Films with (100) faces that contain antimony and their calculated mean nearest-neighbour distance and surface energy

Below are the mean nearest-neighbour distance and surface energy of 14 films with (100) faces that contain antimony. They were calculated with PBEsol. The program was the unnamed code.

| crystal | crystal structure | film | mean nearest-neighbour distance (Å) | surface energy (J/m²) |
|---|---|---|---|---|
| MgSb2O6(100) | P4_2/mnm | 7.0 Å | 1.9545 | 1.293 |
| Mg2SbN3(100) | Cmc2_1 | 10.3 Å | 1.9975 | 1.325 |
| LaSbO4(100) | Pbcn | 8.1 Å | 2.0216 | 1.168 |
| Ga5SbAs2P2(100) | Imm2 | 6.0 Å | 2.4198 | 0.736 |
| AgSbS(100) | Pnma | 18.5 Å | 2.4507 | 0.273 |
| AlIn2SbP2(100) | Imm2 | 10.5 Å | 2.4967 | 0.594 |
| In5Sb2P3(100) | Imm2 | 8.6 Å | 2.5852 | 0.526 |
| SrCu2Sb2(100) | P4/nmm | 4.5 Å | 2.6516 | 0.653 |
| Al4GaSb5(100) | Imm2 | 6.5 Å | 2.6563 | 0.644 |
| AlGaInSb3(100) | Imm2 | 6.7 Å | 2.6925 | 0.550 |
| AuSn2Sb2(100) | Aea2 | 13.1 Å | 2.7534 | 0.268 |
| In3SbTe2(100) | Immm | 4.3 Å | 2.8794 | 0.369 |
| SnSb(100) | I-4m2 | 8.9 Å | 2.9854 | 0.387 |
| SrCaSb(100) | I4/mmm | 4.8 Å | 3.1815 | 0.566 |

As a rule, a higher surface energy goes with a smaller mean nearest-neighbour distance in this table. SrCaSb(100) and AgSbS(100) form an exception. SrCaSb(100) has the higher surface energy of the two, with 0.566 J/m² against 0.273 J/m². Its mean nearest-neighbour distance, however, is larger, with 3.1815 Å against 2.4507 Å. The highest surface energy belongs to Mg2SbN3(100). The lowest surface energy belongs to AuSn2Sb2(100).